**Calculated elastic constant C44 and transverse speed of sound of crystals that contain cadmium**

We consider 14 crystals that contain cadmium. For each of them, elastic constant C44 and transverse speed of sound were calculated with Stillinger-Weber, using LAMMPS 22 Jul 2025.

| crystal | structure | C44 (GPa) | transverse speed of sound (km/s) |
|---|---|---|---|
| CdS | zinc blende | 47 | 2.937 |
| CdHgS2 | P-4m2 | 37 | 2.272 |
| CdHg2S3 | I-4m2 | 34 | 2.089 |
| Cd5TeSeS3 | R3m | 30 | 2.470 |
| Cd6Se5S | R3 | 30 | 2.418 |
| Zn3CdSe2S2 | R3m | 30 | 2.611 |
| Cd2TeS | I-42d | 30 | 2.213 |
| ZnCd2HgSe2S2 | R3m | 29 | 2.359 |
| Cd4Te3Se | P-43m | 26 | 1.939 |
| ZnCd3Te2Se2 | P3m1 | 22 | 2.049 |
| Cd3HgTe2SeS | P3m1 | 22 | 1.911 |
| Zn3Cd3Te5Se | P3m1 | 20 | 1.954 |
| Cd2HgTe2S | P3m1 | 20 | 1.825 |
| ZnCd2Te3 | P3m1 | 17 | 1.858 |

The transverse speed of sound ranges from 1.825 km/s for Cd2HgTe2S to 2.937 km/s for CdS. So CdS has the highest value, and Cd2HgTe2S has the lowest. Next we compare the transverse speed of sound with the elastic constant C44. Crystals with a higher transverse speed of sound mostly have a higher elastic constant C44 as well.

An example against the trend is Zn3CdSe2S2 compared with CdHgS2. With 2.611 km/s against 2.272 km/s, Zn3CdSe2S2 has the higher transverse speed of sound. Its elastic constant C44, however, is lower: 30 GPa against 37 GPa. Next, compare ZnCd2HgSe2S2 with CdHg2S3. This comparison also goes against the tendency. The transverse speed of sound is 2.359 km/s for ZnCd2HgSe2S2 and 2.089 km/s for CdHg2S3, so the transverse speed of sound of ZnCd2HgSe2S2 is higher. The elastic constant C44 is 29 GPa for ZnCd2HgSe2S2 and 34 GPa for CdHg2S3. Thus the elastic constant C44 of ZnCd2HgSe2S2 is lower than that of CdHg2S3. We now average the transverse speed of sound over two groups. For the 8 crystals that contain tellurium, the mean is 2.027 km/s. For all others it is 2.448 km/s.